The table lists 13 films that contain platinum with their mean nearest-neighbour distance and work function. Every value comes from my LDA calculations in VASP.

```
crystal            crystal structure                     film  mean nearest-neighbour distance (Å)  work function (eV)
Mg2PtSi(10-10)              P6_3/mmc                    3.7 Å                                2.374                 3.5
Zn3Al8Tl4Pt3(100)                  –   9 Å, Tl at the surface                                2.554                 4.3
Cu3PtSn2(10-10)                    –  11 Å, Pt at the surface                                2.456                 4.4
ZrPtSi2(100)                  Pmn2_1                    6.1 Å                                2.527                 4.5
PtBi(11-20)                NiAs type                    8.7 Å                                2.729                 4.6
Al4CuPt(001)                       –  13 Å, Pt at the surface                                2.545                 4.9
CoPt2IrSi4(100)                    –   7 Å, Co at the surface                                2.260                 4.9
PtGe(100)                       Pnma                   11.4 Å                                2.469                 5.1
PtIrSi2(100)                  Pmn2_1                    7.1 Å                                2.339                 5.1
PtSi(010)                       Pnma                    3.6 Å                                2.419                 5.2
FeCoNiPt(110)                   P4mm                    3.7 Å                                2.339                 5.4
PdPt(100)                     P4/nmm                    4.1 Å                                2.619                 5.4
PtMo(001)                          –  10 Å, Pt at the surface                                2.678                 5.4
```

There is no pattern I can make out linking mean nearest-neighbour distance to work function for these crystals.